### Table of density of states near the Fermi level and volume per atom for elemental crystals

The following table gives calculated density of states near the Fermi level and volume per atom for 11 elemental crystals. The calculations used r2SCAN as implemented in GPAW 26.7.0.

```
crystal       DOS within 0.2 eV of the Fermi level (states/eV per atom)  volume per atom (Å³)
Na (bcc)                                                           0.44                37.696
Bi (R-3m)                                                          0.07                36.684
Sn (diamond)                                                       0.03                35.171
Tl (hcp)                                                           0.43                29.978
In (bcc)                                                           0.45                26.580
Hf (Ibam)                                                          0.82                22.567
Si (Pm-3m)                                                         0.40                16.125
Pd (Cmcm)                                                          1.50                15.740
Ir (hcp)                                                           1.14                14.315
Ru (bcc)                                                           1.88                14.019
V (hcp)                                                            1.75                13.820
```

Where the density of states near the Fermi level is higher, the volume per atom is usually smaller. Take Na and Sn. The density of states near the Fermi level of Na is higher, 0.44 states/eV per atom against 0.03 states/eV per atom, but its volume per atom, 37.696 Å³, is larger than that of Sn, 35.171 Å³.